Volume per atom, density and formation energy of crystals of space group R3m

For 9 crystals of space group R3m, the volume per atom, density and formation energy were calculated with PW91 using SIESTA 5.4.2, and the results are collected in the table. The mean atomic mass in the table was not a result of the calculations but followed from the formula of each crystal.

\begin{tabular}{lrrrr}
\hline
crystal & volume per atom (Å³) & mean atomic mass (u) & density (g/cm³) & formation energy (eV/atom) \\
\hline
In5Sb4As & 35.5 & 113.61 & 5.3 & -0.15 \\
In5Sb4P & 34.8 & 109.21 & 5.2 & -0.13 \\
In7Sb4P3 & 32.4 & 98.84 & 5.1 & -0.13 \\
Al3In2Sb4P & 30.9 & 82.86 & 4.5 & -0.19 \\
SiGe5Sn2 & 27.0 & 78.58 & 4.8 & 0.07 \\
Ga7Sb4P3 & 26.4 & 76.29 & 4.8 & -0.20 \\
Si2GeSn2 & 27.6 & 73.24 & 4.4 & 0.13 \\
Al7Sb4P3 & 26.3 & 54.92 & 3.5 & -0.33 \\
B7Sb4P3 & 15.8 & 46.83 & 4.9 & 0.16 \\
\hline
\end{tabular}

A higher density tended to go with a higher mean atomic mass in this set. Comparing B7Sb4P3 with Al3In2Sb4P went against the tendency: the density of B7Sb4P3 was higher (4.9 g/cm³ against 4.5 g/cm³), yet its mean atomic mass was lower (46.83 u against 82.86 u). We traced the lower density of Al3In2Sb4P to its volume per atom of 30.9 Å³, against 15.8 Å³ for B7Sb4P3. Its heavier atoms were not enough to offset this. Of the crystals in the table, In5Sb4As had the highest density, at 5.3 g/cm³, and Al7Sb4P3 the lowest density, at 3.5 g/cm³. For B7Sb4P3 4.9 g/cm³, Al7Sb4P3 3.5 g/cm³, Ga7Sb4P3 4.8 g/cm³, In7Sb4P3 5.1 g/cm³, which differed only in one element taken from further down the same group, the density did not rise or fall consistently. We compared the 4 crystals that contain indium with the rest: their mean density was 5.0 g/cm³, compared with 4.5 g/cm³ for the others.